The net spin moment per atom, volume per atom, degree of spin polarisation near the Fermi level and density of states near the Fermi level given here for 10 crystals of space group Fm-3m come from PBEsol calculations in the unnamed code.

```
crystal,net moment per atom (μB),volume per atom (Å³),degree of spin polarisation (%),DOS within 0.2 eV of the Fermi level (states/eV per atom)
La2FeSnS6,0.17,20.8,81,0.602
Na2OsBr6,0.22,28.1,86,0.485
TiCoF6,0.38,14.3,100,0.805
VAu7,0.42,16.8,44,0.718
CrNi3,0.42,10.7,30,1.114
Au7Mo,0.42,17.1,17,0.570
CrAu7,0.55,16.8,20,0.317
Nd2AlFeO6,0.75,10.3,49,1.798
AlFe6BiN2,1.06,11.3,47,1.008
Fe3Sn,1.53,12.9,33,0.846
```

As a rule, the volume per atom is smaller where the density of states near the Fermi level is higher. La2FeSnS6 is an exception: its density of states near the Fermi level is higher than that of CrAu7 (0.602 states/eV per atom against 0.317 states/eV per atom), yet its volume per atom is larger (20.8 Å³ against 16.8 Å³). The volume per atom is largest for Na2OsBr6 and smallest for Nd2AlFeO6, at 28.1 Å³ and 10.3 Å³.